# Computed net spin moment per atom and density of states near the Fermi level for films with (100) faces

We worked through 8 films with (100) faces in GPAW 26.7.0, computing the net spin moment per atom and density of states near the Fermi level of each with PBEsol, and the results went into the table below.

| crystal | crystal structure | film | net moment per atom (μB) | DOS within 0.2 eV of the Fermi level (states/eV per atom) |
|---|---|---|---|---|
| CoCu(100) | C2/m | 10.1 Å | 0.820 | 0.9 |
| NaMnSb(100) | P4/nmm | 6.5 Å | 0.983 | 0.5 |
| CaMnSn(100) | P4/nmm | 11.1 Å | 1.200 | 0.8 |
| Fe2As(100) | P4/nmm | 8.9 Å | 1.294 | 1.0 |
| RbMnSb(100) | P4/nmm | 9.2 Å | 1.301 | 0.8 |
| Mn2CuSn(100) | Ama2 | 4.3 Å | 1.740 | 1.1 |
| FeCo8(100) | I4/mmm | 7.4 Å | 1.758 | 1.2 |
| FeNi(100) | Pmmn | 5.0 Å | 1.779 | 1.2 |

Looking down the net spin moment per atom column, FeNi(100) came out on top with 1.779 μB, while CoCu(100) was at the other end with 0.820 μB. Crystals whose density of states near the Fermi level was higher usually had a net spin moment per atom that was larger as well, with some exceptions. CoCu(100) and CaMnSn(100) were among the cases that broke the trend. With 0.9 states/eV per atom, CoCu(100) had a density of states near the Fermi level that was higher than the 0.8 states/eV per atom of CaMnSn(100), and still its net spin moment per atom of 0.820 μB was smaller than the 1.200 μB of CaMnSn(100). Averaged over the 3 crystals that contain iron, the net spin moment per atom came to 1.610 μB, and over the rest to 1.209 μB.